# Computed surface energy and minimum direct gap of films that contain oxygen

The table lists the surface energy and minimum direct gap of 12 films that contain oxygen, calculated with LDA in VASP.

| crystal | crystal structure | film | surface energy (J/m²) | minimum direct gap (eV) |
|---|---|---|---|---|
| CdSnO3(0001) | R-3 | 9.9 Å | 0.8 | 1.759 |
| Al2O3(100) | C2/m | 22.7 Å | 0.9 | 4.707 |
| Bi2TeO2(100) | I4/mmm | 3.9 Å | 0.5 | 1.374 |
| GeO2(100) | rutile | 6.6 Å | 1.4 | 2.523 |
| ScInCdO4(11-20) | R3m | 3.4 Å | 1.0 | 2.044 |
| TiO2(001) | P4_2/mnm | 8.8 Å | 1.5 | 2.435 |
| YBiTeO2(100) | I4mm | 3.9 Å | 0.8 | 1.592 |
| ZrHfO4(001) | P2_1/c | 10.7 Å | 1.7 | 3.507 |
| Ga2O3(100) | C2/m | 5.9 Å | 0.7 | 2.367 |
| TaAlO4(100) | I-4m2 | 3.8 Å | 1.0 | 4.381 |
| BaSrCuBrO2(11-20) | R3m | 6.1 Å | 0.7 | 1.326 |
| GaAgO2(11-20) | P3m1 | 4.6 Å | 0.5 | 1.208 |

Ranked by minimum direct gap, the crystals largely follow the same ranking in surface energy, but the match is not exact. One exception is Al2O3(100) compared with TiO2(001). Its minimum direct gap of 4.707 eV exceeds the 2.435 eV of TiO2(001), while its surface energy of 0.9 J/m² is lower than the 1.5 J/m² of TiO2(001).

Likewise, Ga2O3(100) has a larger minimum direct gap than CdSnO3(0001) (2.367 eV and 1.759 eV), while its surface energy of 0.7 J/m² is lower than the 0.8 J/m² found for CdSnO3(0001). Al2O3(100) shows the largest minimum direct gap in the table (4.707 eV). The smallest minimum direct gap belongs to GaAgO2(11-20) (1.208 eV).